The following table gathers calculated maximum atomic spin moment and volume per atom for 17 crystals of four elements. The calculations were performed in VASP at the PBE+U level.

| crystal | structure | max. spin moment of an atom (μB) | volume per atom (Å³) |
|---|---|---|---|
| Cs2Mn3AgF12 | R-3m | 3.87 | 17.46 |
| CaScMn2O6 | Pmn2_1 | 3.63 | 10.75 |
| YCoW2O8 | P2 | 2.74 | 12.51 |
| Ba2Ga3CoO8 | P2_1 | 3.01 | 16.28 |
| Co3HgOF6 | Cmc2_1 | 2.77 | 12.39 |
| Ba4TiV2O10 | I4/mmm | 1.00 | 14.05 |
| LiMnAs2O7 | C2 | 3.85 | 12.33 |
| KCrAlO4 | Imm2 | 1.99 | 16.96 |
| SrV6Pb2O18 | R3m | 0.00 | 13.88 |
| Cs2K2Mn3O5 | P-1 | 4.53 | 19.49 |
| Li2FeNiF7 | Imma | 4.42 | 11.99 |
| SrLaNi3O7 | Cm | 2.05 | 14.40 |
| Tl3Fe3Ge2O7 | P-1 | 3.72 | 22.90 |
| Li6Fe5CoO12 | C2/m | 4.28 | 9.30 |
| NiCu2AgF7 | P-1 | 1.83 | 12.92 |
| Li2Fe3MoO8 | Cmc2_1 | 4.27 | 10.70 |
| LiZr2CoF11 | C2/m | 2.81 | 13.97 |

At 4.53 μB, the maximum atomic spin moment of Cs2K2Mn3O5 is the largest in the table, whereas that of SrV6Pb2O18, at 0.00 μB, is the smallest. As far as these crystals are concerned, the volume per atom and the maximum atomic spin moment seem to vary independently. For the other crystals the mean maximum atomic spin moment is 2.62 μB, while for the 4 that contain iron it is 4.17 μB. SrV6Pb2O18 and LiZr2CoF11 have almost the same volume per atom (13.88 Å³ and 13.97 Å³), but clearly different maximum atomic spin moments: 0.00 μB and 2.81 μB.